Films with (11-20) faces: band gap and electron affinity

For 14 films with (11-20) faces, the table reports the band gap and electron affinity, computed at the PBE level in GPAW. Structural relaxation was carried out separately, with LDA, before the properties were computed.

\begin{tabular}{lrrrr}
\hline
crystal & crystal structure & film & band gap (eV) & electron affinity (eV) \\
\hline
AlGa2Sb3(11-20) & P3m1 & 8.6 Å & 0.62 & 4.00 \\
AlInAsP(11-20) & R3m & 6.1 Å & 0.45 & 4.72 \\
InCuPI(11-20) & R3m & 10.3 Å & 0.95 & 3.92 \\
GaBP2(11-20) & R3m & 3.5 Å & 1.59 & 3.88 \\
LiZnSb(11-20) & P6\_3mc & 6.5 Å & 0.31 & 4.05 \\
HgZnTe2(11-20) & R3m & 8.8 Å & 1.24 & 3.72 \\
AlGaSbAs(11-20) & R3m & 4.1 Å & 1.49 & 3.67 \\
InCuO2(11-20) & P6\_3/mmc & 4.9 Å & 0.27 & 4.09 \\
LiBSe2(11-20) & P3m1 & 7.0 Å & 1.32 & 3.40 \\
Na2BrCl(11-20) & R-3m & 15.9 Å & 4.13 & 1.88 \\
GaSb(11-20) & wurtzite & 12.8 Å & 0.73 & 3.86 \\
BN(11-20) & wurtzite & 5.1 Å & 3.94 & 2.45 \\
In3AsP2(11-20) & P3m1 & 8.3 Å & 1.29 & 3.73 \\
CdHgSeS(11-20) & P3m1 & 8.4 Å & 1.34 & 4.33 \\
\hline
\end{tabular}

AlInAsP(11-20) shows the largest electron affinity in the set, 4.72 eV, while Na2BrCl(11-20) shows the smallest, 1.88 eV. The band gap and the electron affinity broadly move in opposite directions: where the band gap is larger, the electron affinity is usually smaller. CdHgSeS(11-20) and GaSb(11-20) run against the tendency: with a band gap of 1.34 eV against 0.73 eV, CdHgSeS(11-20) has the larger band gap, whereas its electron affinity, 4.33 eV against 3.86 eV, is larger.